The table lists the substitution energy, change in volume per atom and distance to the site's neighbours of 9 point defects in crystals that contain silicon, calculated with PBEsol in the unnamed code.

| crystal | crystal structure | defect | substitution energy (eV) | change in volume (%) | mean distance to neighbours (Å) |
|---|---|---|---|---|---|
| Co3NiSi4 | R3 | Pt-doped, cell of 32 atoms | 0.623 | 1.918 | 2.5929 |
| Cd2Si2As3P | C2 | Ge-doped, cell of 32 atoms | 1.340 | 0.978 | 2.4821 |
| WSiC2 | R3m | Ga-doped, cell of 28 atoms | 1.067 | 1.410 | 2.0426 |
| SiSn | R3m | As-doped, cell of 32 atoms | -0.098 | -0.904 | 2.6738 |
| ZnSiN2 | Pna2_1 | Ag-doped, cell of 32 atoms | 3.528 | 1.655 | 2.2023 |
| NiSi | P2_13 | Al-doped, cell of 32 atoms | -0.773 | 0.207 | 2.4560 |
| Ti3TaSi8 | Cm | Hf-doped, cell of 24 atoms | 0.127 | 1.612 | 2.7199 |
| SiGe2Pb | P-4m2 | Ga-doped, cell of 32 atoms | -0.313 | 0.473 | 2.4858 |
| Ag2SiTe3 | Cmc2_1 | Pb-doped, cell of 36 atoms | 0.426 | 0.716 | 3.1572 |

A higher substitution energy generally goes with a larger change in volume per atom. An exception is Ge-doped Cd2Si2As3P. With a higher substitution energy than Pt-doped Co3NiSi4 (1.340 eV and 0.623 eV), it has the smaller change in volume per atom (0.978 % and 1.918 %). At the two ends of the range in substitution energy stand Ag-doped ZnSiN2, with 3.528 eV, and Al-doped NiSi, with -0.773 eV.

The defects carry no charge. Atoms removed or added are exchanged with the pure elements.